### Crystals of four elements: band gap and mean nearest-neighbour distance

This table gives 13 crystals of four elements with their band gap and mean nearest-neighbour distance, calculated in VASP with PBEsol.

```
crystal	structure	band gap (eV)	mean nearest-neighbour distance (Å)
Cd2Au3Pd2Si3	P2/m	0.000	2.562
Ag2Au3Pd2Si3	P2/m	0.000	2.538
Cs2VPbBr6	Fm-3m	0.577	2.890
ZnSiSbP	Pmm2	0.000	2.391
SrHfCO	P3m1	1.405	2.131
VBeAg2Se4	I-4	0.000	2.328
MgGa2Te2Se2	C2	1.438	2.512
Al3GaInP5	R3m	1.034	2.377
Nd2FeNiO6	P4/mmm	0.000	2.022
Ga3InCu4O8	P-3m1	0.569	1.891
MgAgBO3	P6_3/mmc	0.557	1.698
Al4GaAsP4	I-4	1.426	2.375
BaSn2PbS4	C2/m	0.701	2.857
```

ZnSiSbP and Al3GaInP5 have nearly equal mean nearest-neighbour distance (2.391 Å, 2.377 Å) but clearly different band gap (0.000 eV, 1.034 eV). Mean nearest-neighbour distance and band gap are not clearly related here. For the 3 crystals that contain silicon, mean band gap is 0.000 eV. For all others it is 0.771 eV. Band gaps from PBEsol are usually smaller than measured ones.